### Crystals that contain sulfur: density, minimum direct gap and volume per atom

The density, minimum direct gap and volume per atom of 7 crystals that contain sulfur are given in the table below. None of these values is measured: each was calculated with r2SCAN in VASP.

```
crystal      structure  density (g/cm³)  minimum direct gap (eV)  volume per atom (Å³)
BeSO4            F-43m            1.985                     6.77                14.650
AlCuSeS            P-4            4.203                     1.94                19.908
NaInS2            R-3m            4.005                     2.52                20.930
Zr2Ti2SeS7          Cm            3.627                     0.26                22.189
ZrZnCu2Se3S         P1            5.159                     1.39                22.238
Mg3HgSe2S2        P3m1            4.077                     1.54                25.227
Cd2HgTe2S         P3m1            6.166                     0.21                31.987
```

Of the crystals in the table, BeSO4 has the largest minimum direct gap (6.77 eV) and Cd2HgTe2S has the smallest minimum direct gap (0.21 eV). Broadly speaking, the minimum direct gap falls as the volume per atom rises, though there are some exceptions.

Mg3HgSe2S2 goes against this. Its volume per atom is larger than that of Zr2Ti2SeS7 (25.227 Å³ against 22.189 Å³), yet its minimum direct gap is larger (1.54 eV against 0.26 eV). For the 4 crystals that contain selenium, the average minimum direct gap comes to 1.28 eV, against 3.17 eV for the remaining crystals.

It should be remembered that these calculations cannot tell us whether every one of these crystals can be made. Some are known only on paper.